### Crystals that contain sulfur and their calculated maximum zone-centre phonon frequency without LO shift, minimum direct gap and mean nearest-neighbour distance

The maximum zone-centre phonon frequency without LO shift, minimum direct gap and mean nearest-neighbour distance of the 11 crystals that contain sulfur in the following table are calculated values, obtained with r2SCAN as implemented in the unnamed code.

| crystal | max. phonon at Γ, no LO shift (cm⁻¹) | minimum direct gap (eV) | mean nearest-neighbour distance (Å) |
|---|---|---|---|
| MgSO4 (Cmcm) | 1229.5 | 6.634 | 1.56 |
| BaSO4 (Cmcm) | 1121.9 | 6.438 | 1.69 |
| Cu2S (Pn-3m) | 434.4 | 1.657 | 2.12 |
| Cu2ZnSnS4 (I-42m) | 349.2 | 0.335 | 2.32 |
| ZnS (R3m) | 340.9 | 2.762 | 2.33 |
| LiNbS3 (R3c) | 453.4 | 1.284 | 2.35 |
| MgZnS2 (R3m) | 395.1 | 3.012 | 2.37 |
| AlAgS2 (P6_3/mmc) | 494.0 | 2.257 | 2.37 |
| CdS (R3m) | 295.3 | 1.612 | 2.54 |
| SnS (Pnma) | 294.4 | 1.480 | 2.64 |
| TlAgS (Pnma) | 265.8 | 0.654 | 2.72 |

There is a general tendency for the mean nearest-neighbour distance to be smaller in crystals whose maximum zone-centre phonon frequency without LO shift is higher. The tendency does not hold for every pair. AlAgS2 has the higher maximum zone-centre phonon frequency without LO shift (494.0 cm⁻¹ against 349.2 cm⁻¹ for Cu2ZnSnS4), yet its mean nearest-neighbour distance of 2.37 Å is larger than that of Cu2ZnSnS4, at 2.32 Å. The mean nearest-neighbour distance ranges from 1.56 Å for MgSO4 up to 2.72 Å for TlAgS.